# Band gap and volume per atom in a set of crystals that contain oxygen

For 10 crystals that contain oxygen, the band gap and volume per atom were calculated with r2SCAN using the unnamed plane-wave code, and the results are collected in the table below. The column for mean atomic mass follows from each formula alone and is independent of the calculations.

| crystal | structure | band gap (eV) | volume per atom (Å³) | mean atomic mass (u) |
|---|---|---|---|---|
| SiSnPb2O8 | Immm | 0.4 | 11.9 | 57 |
| ZrNbPb2O6 | Pmm2 | 0.0 | 14.1 | 69 |
| YWO4 | Cmmm | 0.0 | 13.0 | 56 |
| NaLiNbSbO6 | R3 | 3.4 | 11.1 | 34 |
| NbO2 | rutile | 0.0 | 11.8 | 42 |
| CoNi2O4 | spinel | 0.0 | 9.7 | 34 |
| Y4Cu4Se3SO4 | I4mm | 1.8 | 16.1 | 59 |
| ZnSnO2 | R-3m | 0.0 | 12.5 | 54 |
| Sr2ZrSnO6 | P4/mbm | 3.7 | 13.6 | 48 |
| CsScW2O8 | P-3m1 | 4.6 | 20.0 | 56 |

In terms of volume per atom, CsScW2O8 (20.0 Å³) and CoNi2O4 (9.7 Å³) mark the two ends of the range. On balance, a higher mean atomic mass goes with a larger volume per atom in this set. An exception is SiSnPb2O8 compared with Sr2ZrSnO6: although the mean atomic mass of SiSnPb2O8 is higher (57 u against 48 u), its volume per atom is smaller (11.9 Å³ against 13.6 Å³). The volumes per atom of SiSnPb2O8 and CsScW2O8, at 11.9 Å³ and 20.0 Å³, are well apart, even though their mean atomic masses are nearly equal at 57 u and 56 u.